# Table of ionisation energy, mean nearest-neighbour distance and surface energy: films with (101) faces

I ran PBEsol calculations in Quantum ESPRESSO 7.5 for 12 films with (101) faces and collected their ionisation energy, mean nearest-neighbour distance and surface energy in the table below.

| crystal | crystal structure | film | ionisation energy (eV) | mean nearest-neighbour distance (Å) | surface energy (J/m²) |
|---|---|---|---|---|---|
| SrCu2S2(101) | I4/mmm | 10.7 Å | 4.48 | 2.4253 | 0.65 |
| Ba3In2O6(101) | I4/mmm | 4.1 Å | 4.51 | 2.2271 | 0.72 |
| Bi2TeO2(101) | I4/mmm | 3.8 Å | 4.62 | 2.3152 | 0.45 |
| InTe(101) | I4/mcm | 5.4 Å | 4.64 | 2.8802 | 0.22 |
| Cu2HgI4(101) | I-42m | 16.2 Å | 5.16 | 2.5729 | 0.13 |
| Sc2BiBrO4(101) | P4/mmm | 10.8 Å | 5.60 | 2.1175 | 0.51 |
| CaWO4(101) | I4_1/a | 9.5 Å | 6.14 | 1.8817 | 0.62 |
| In2CdSe4(101) | I-42m | 5.2 Å | 6.21 | 2.6016 | 0.35 |
| ZrO2(101) | P4_2/nmc | 8.8 Å | 6.82 | 2.0696 | 1.16 |
| TiO2(101) | P4_2/mnm | 5.0 Å | 6.98 | 1.7982 | 0.99 |
| GeO2(101) | rutile | 7.3 Å | 7.32 | 1.7855 | 1.61 |
| SnO2(101) | rutile | 5.3 Å | 7.39 | 2.0044 | 1.46 |

The surface energy ranges from 0.13 J/m² for Cu2HgI4(101) to 1.61 J/m² for GeO2(101). Sorting by surface energy roughly reverses the order by mean nearest-neighbour distance, since higher surface energies tend to come with smaller mean nearest-neighbour distances.

I note SrCu2S2(101) against Sc2BiBrO4(101) as an exception: the surface energy is 0.65 J/m² vs. 0.51 J/m², so the surface energy of SrCu2S2(101) is higher, while its mean nearest-neighbour distance, 2.4253 Å, is larger than the 2.1175 Å I get for Sc2BiBrO4(101). I see the same break in the pattern for Ba3In2O6(101) compared with CaWO4(101). Ba3In2O6(101) has a higher surface energy, 0.72 J/m² to 0.62 J/m², while its mean nearest-neighbour distance (2.2271 Å) is larger than that of CaWO4(101) (1.8817 Å).